The following table contains calculated values of the outward shift of the neighbours, defect formation energy and maximum shift of a host atom for 18 fluorine vacancies. The calculations were carried out in the unnamed code with r2SCAN.

| crystal | crystal structure | defect | mean outward shift of neighbours (Å) | defect formation energy (eV) | max. shift of a host atom (Å) |
|---|---|---|---|---|---|
| BaAlGeF | P4/nmm | F vacancy, cell of 31 atoms | 0.17 | 5.874 | 0.192 |
| CuGeF6 | P-1 | F vacancy (site 2 of 3), cell of 31 atoms | 0.14 | 3.790 | 0.498 |
| BaCdPF | P4/nmm | F vacancy, cell of 31 atoms | 0.11 | 6.716 | 0.111 |
| SrZnSbF | P4/nmm | F vacancy, cell of 31 atoms | 0.09 | 6.553 | 0.088 |
| RbBe2BO3F2 | R32 | F vacancy, cell of 35 atoms | 0.05 | 7.013 | 0.051 |
| TiCoF6 | Fm-3m | F vacancy, cell of 31 atoms | 0.05 | 3.645 | 0.219 |
| CaF2 | fluorite | F vacancy, cell of 23 atoms | 0.01 | 0.667 | 0.015 |
| SrCa2F6 | I4/mmm | F vacancy (10-fold site), cell of 35 atoms | 0.00 | 6.949 | 0.062 |
| KMgF3 | cubic perovskite | F vacancy, cell of 39 atoms | 0.00 | 7.244 | 0.037 |
| NaMgF3 | Pnma | F vacancy (4-fold site), cell of 39 atoms | 0.00 | 7.185 | 0.070 |
| MgF2 | rutile | F vacancy, cell of 23 atoms | 0.00 | 1.548 | 0.016 |
| CrF3 | R-3c | F vacancy, cell of 31 atoms | -0.01 | 5.204 | 0.068 |
| LaOF | R-3m | F vacancy, cell of 23 atoms | -0.01 | 6.675 | 0.024 |
| Ag2F | CdI2 type | F vacancy, cell of 26 atoms | -0.04 | 3.284 | 0.045 |
| KNiF3 | cubic perovskite | F vacancy, cell of 39 atoms | -0.05 | 5.787 | 0.087 |
| MgZn3F8 | Immm | F vacancy (site 1 of 3), cell of 35 atoms | -0.07 | 6.134 | 0.187 |
| ZnF2 | Pbcn | F vacancy, cell of 23 atoms | -0.08 | 5.783 | 0.224 |
| RbAgF3 | cubic perovskite | F vacancy, cell of 34 atoms | -0.18 | 2.194 | 0.294 |

In this set of crystals, the outward shift of the neighbours shows no clear dependence on the defect formation energy. The lowest defect formation energy is obtained for the F vacancy in CaF2, with 0.667 eV, and the highest for the F vacancy in KMgF3, with 7.244 eV.

All defects were treated as neutral. Their energies are given for atoms exchanged with the pure elements.